## Calculated ionisation energy, electron affinity and minimum direct gap of films with (001) faces

The following table gives the calculated ionisation energy, electron affinity and minimum direct gap for each of 10 films with (001) faces. All values were obtained with PBEsol in Quantum ESPRESSO.

```
crystal         crystal structure                   film  ionisation energy (eV)  electron affinity (eV)  minimum direct gap (eV)
GeSnO4(001)                P2_1/c                  7.6 Å                   7.266                    6.24                     1.03
Na2CdSnS4(001)              I-42m                  6.6 Å                   6.453                    5.79                     0.67
TaAgS3(001)                  Pnma                 18.4 Å                   5.699                    5.30                     0.40
Ga2AsP(001)                  C2/m                  6.7 Å                   5.007                    4.44                     0.63
ZnO(001)                rock salt                 14.9 Å                   5.171                    4.36                     2.27
Si(001)                   diamond        9.5 Å, H-capped                   5.056                    3.88                     1.18
HfTiO4(001)                  P2/c                  5.0 Å                   6.056                    3.17                     2.89
YN(001)                         –  7 Å, Y at the surface                   3.224                    2.99                     0.23
TeO2(001)                P4_32_12                  9.3 Å                   5.283                    2.85                     2.65
Y2O3(001)                 P-42_1c                  8.8 Å                   4.069                    1.66                     2.60
```

The largest electron affinity in the table belongs to GeSnO4(001) (6.24 eV), the smallest to Y2O3(001) (1.66 eV). A larger electron affinity is generally accompanied by a higher ionisation energy in this table. One exception is Ga2AsP(001). Its electron affinity of 4.44 eV exceeds the 3.17 eV of HfTiO4(001), while its ionisation energy, at 5.007 eV, is lower than that of HfTiO4(001), at 6.056 eV.